Listed below are 10 crystals of two elements with their volume per atom and density, as obtained from PBE calculations in VASP 6.6.1. The mean atomic mass listed in the table follows from the formula of each crystal rather than from the computed results.

| crystal | structure | mean atomic mass (u) | volume per atom (Å³) | density (g/cm³) |
|---|---|---|---|---|
| Li2F3 | P-3m1 | 14 | 9.7 | 2.43 |
| MgB2 | R-3m | 15 | 11.1 | 2.29 |
| Ru3B2 | P1 | 65 | 11.1 | 9.70 |
| NbCo3 | P6_3/mmc | 67 | 12.0 | 9.36 |
| Si2C3 | P6_3/mmc | 18 | 13.1 | 2.33 |
| CaO | P1 | 28 | 14.2 | 3.28 |
| MnSi | NiAs type | 42 | 14.2 | 4.84 |
| Ta5Ga3 | P6_3/mcm | 139 | 17.1 | 13.50 |
| Tl3Ru | Cu3Au type | 179 | 23.3 | 12.74 |
| Hf2Pb | P4/nmm | 188 | 24.0 | 13.03 |

For most crystals in the table, a larger volume per atom is accompanied by a higher mean atomic mass. One deviation is found for Si2C3 and Ru3B2. The volume per atom is 13.1 Å³ for Si2C3 and 11.1 Å³ for Ru3B2, while the mean atomic mass is 18 u and 65 u, so the mean atomic mass of Si2C3 is lower despite its larger volume per atom. Likewise, a larger volume per atom is obtained for CaO than for NbCo3 (14.2 Å³ against 12.0 Å³), while the mean atomic mass of CaO, at 28 u, is lower than the 67 u computed for NbCo3. The volume per atom ranges from 9.7 Å³ for Li2F3 to 24.0 Å³ for Hf2Pb.